The table below collects the maximum gap near the Fermi level, distance to the site's neighbours and change in volume per atom of 11 point defects in crystals that contain selenium, all of them calculated with PBEsol in the unnamed plane-wave code.

```
crystal	crystal structure	defect	max. gap near the Fermi level (eV)	mean distance to neighbours (Å)	change in volume (%)
InAgSe2O8	C2/m	F-doped, cell of 48 atoms	0.833	1.99	-0.79
La2SeO2	P-3m1	Hf-doped, cell of 30 atoms	2.201	2.07	-2.25
K2SeS2	Cmc2_1	P-doped, cell of 30 atoms	0.482	2.09	0.49
Zn5TeSe2S2	Imm2	P-doped, cell of 30 atoms	1.187	2.28	-0.92
Zn5HgSeS5	P3m1	P-doped, cell of 48 atoms	0.956	2.30	-0.02
CuBSe2	I-42d	25% Bi	0.508	2.36	8.64
Cs2NbCuSe4	Fddd	16.7% Zn	1.447	2.44	0.72
Zn6Te3SeS2	P31m	Li-doped, cell of 36 atoms	0.606	2.55	-0.35
Cd5HgSe5S	R3	Mg-doped, cell of 24 atoms	0.449	2.56	-0.62
CdSe	wurtzite	Hg-doped, cell of 36 atoms	0.442	2.65	0.15
Pb5Te2Se2S	R3m	Sb-doped, cell of 30 atoms	0.260	3.10	-0.77
```

The distances to the site's neighbours range from 1.99 Å for F-doped InAgSe2O8 up to 3.10 Å for Sb-doped Pb5Te2Se2S. A tendency can be seen between the two properties, in that a larger distance to the site's neighbours usually comes with a smaller maximum gap near the Fermi level. The tendency does not hold everywhere. Compared with P-doped K2SeS2, Cs2NbCuSe4 with 16.7% Zn has the larger distance to the site's neighbours (2.44 Å against 2.09 Å) but a maximum gap near the Fermi level that is larger, 1.447 eV against 0.482 eV. Hf-doped La2SeO2 and P-doped K2SeS2 have nearly the same distance to the site's neighbours, 2.07 Å and 2.09 Å, but their maximum gaps near the Fermi level differ clearly, at 2.201 eV and 0.482 eV. The 3 crystals that contain tellurium have a mean distance to the site's neighbours of 2.64 Å, whereas the others average 2.31 Å.